Crystals that contain platinum: net spin moment per atom and degree of spin polarisation near the Fermi level

For 10 crystals that contain platinum, the net spin moment per atom and degree of spin polarisation near the Fermi level were calculated with WC, using Quantum ESPRESSO. The results are gathered in the table below. The crystal structures were relaxed beforehand with PBE, a different method from the one used for these values. Unlike the other columns, the mean atomic mass does not come from the calculations but from the formula of each crystal.

| crystal | structure | net moment per atom (μB) | degree of spin polarisation (%) | mean atomic mass (u) |
|---|---|---|---|---|
| MnFePt6 | P4/mmm | 1.11 | 3.6 | 160.16 |
| MnFe2Pt | P3m1 | 0.48 | 16.7 | 90.43 |
| MnFeNi3Pt3 | P4mm | 1.19 | 34.5 | 109.01 |
| Co2Cu4PdPt | P4mm | 0.50 | 51.9 | 84.19 |
| Fe5Co4Pt | P4/mmm | 2.15 | 53.3 | 71.00 |
| FeCo2Pt2 | I4/mmm | 1.43 | 57.4 | 112.77 |
| Fe3Pt | Cu3Au type | 2.15 | 63.1 | 90.65 |
| FeNi2Pt | P4mm | 1.10 | 66.0 | 92.08 |
| Ni3Pt | Cu3Au type | 0.64 | 69.3 | 92.79 |
| CoNi2Pt | P4mm | 0.88 | 70.7 | 92.85 |

The degree of spin polarisation near the Fermi level ranges from 3.6 % for MnFePt6 to 70.7 % for CoNi2Pt. The degree of spin polarisation near the Fermi level and the net spin moment per atom seem to vary independently of each other in this table. The 3 crystals that contain manganese have a mean degree of spin polarisation near the Fermi level of 18.3 %, while the others average 61.7 %.